Formation energy and longitudinal speed of sound of crystals that contain calcium

This entry lists 11 crystals that contain calcium together with their formation energy and longitudinal speed of sound, which I obtained from SevenNet-0 calculations in SevenNet 0.13.0.

| crystal | structure | formation energy (eV/atom) | longitudinal speed of sound (km/s) |
|---|---|---|---|
| BaCaZr2O6 | Fm-3m | -3.18 | 7.31 |
| Ca4HfO6 | R-3c | -3.08 | 5.39 |
| CaHf2PbO6 | P4/mmm | -2.94 | 5.78 |
| CaZrAl2O6 | P4/mmm | -2.93 | 8.70 |
| Sr2CaO3 | P-3m1 | -2.81 | 5.96 |
| CaZnO2 | I4_1/amd | -2.15 | 6.24 |
| Ca3ZnS4 | Pm-3m | -1.68 | 5.99 |
| Ca6GeSnO2 | Fm-3m | -1.63 | 5.29 |
| CaPt3PbO8 | R3m | -1.07 | 4.40 |
| Ca3SnSe | Pm-3m | -0.93 | 4.89 |
| Ca3Ag3As2P | P-62m | -0.76 | 4.01 |

The formation energy ranges from -3.18 eV/atom for BaCaZr2O6 to -0.76 eV/atom for Ca3Ag3As2P. On the whole, the formation energy is lower where the longitudinal speed of sound is higher. CaZnO2 does not fit this: its longitudinal speed of sound is higher than that of Ca4HfO6 (6.24 km/s against 5.39 km/s), yet its formation energy is higher (-2.15 eV/atom against -3.08 eV/atom). Keep in mind that calculations of this kind do not establish that the crystals can be made. Some exist only on paper.